# Crystals of space group I4/m, calculated bulk modulus, mean nearest-neighbour distance and longitudinal speed of sound

For 17 crystals of space group I4/m, MACE calculations at the MACE-MPA-0 level give the bulk modulus, mean nearest-neighbour distance and longitudinal speed of sound shown below.

| crystal | bulk modulus (GPa) | mean nearest-neighbour distance (Å) | longitudinal speed of sound (km/s) |
|---|---|---|---|
| Na4PtO4 | 38.3 | 2.117 | 3.617 |
| Ba4PbO5 | 69.1 | 2.731 | 4.178 |
| Na4RhO4 | 40.9 | 2.097 | 4.405 |
| Ba4CaO5 | 66.0 | 2.592 | 4.600 |
| Na4RuO4 | 41.9 | 2.088 | 4.702 |
| ZnCd4O5 | 129.2 | 2.249 | 4.998 |
| Mg4ZnSe5 | 63.4 | 2.726 | 5.095 |
| Sr2TiMoS6 | 72.0 | 2.539 | 5.240 |
| Ba2NbSnO6 | 85.0 | 2.251 | 5.248 |
| Ni4Re | 255.5 | 2.514 | 5.928 |
| ZrHf4N5 | 275.2 | 2.243 | 6.008 |
| Hf5CN4 | 292.4 | 2.255 | 6.130 |
| ScHf4N5 | 271.4 | 2.256 | 6.299 |
| Mg4ZnS5 | 73.0 | 2.582 | 6.631 |
| Zr4HfN5 | 255.5 | 2.270 | 7.127 |
| Zr5CN4 | 243.9 | 2.293 | 7.938 |
| Sc4InN5 | 184.0 | 2.214 | 8.448 |

By and large, the crystals with the higher bulk modulus are also those with the higher longitudinal speed of sound. Compare ZrHf4N5 with Sc4InN5. With 275.2 GPa, ZrHf4N5 has the higher bulk modulus (against 184.0 GPa), yet its longitudinal speed of sound of 6.008 km/s is lower than the 8.448 km/s of Sc4InN5.

Another exception: Ni4Re has a higher bulk modulus than Mg4ZnS5 (255.5 GPa against 73.0 GPa) and still a lower longitudinal speed of sound (5.928 km/s against 6.631 km/s). The bulk modulus is highest for Hf5CN4, at 292.4 GPa, and lowest for Na4PtO4, at 38.3 GPa. The 4 crystals that contain hafnium have a mean bulk modulus of 273.6 GPa. The others average 104.8 GPa.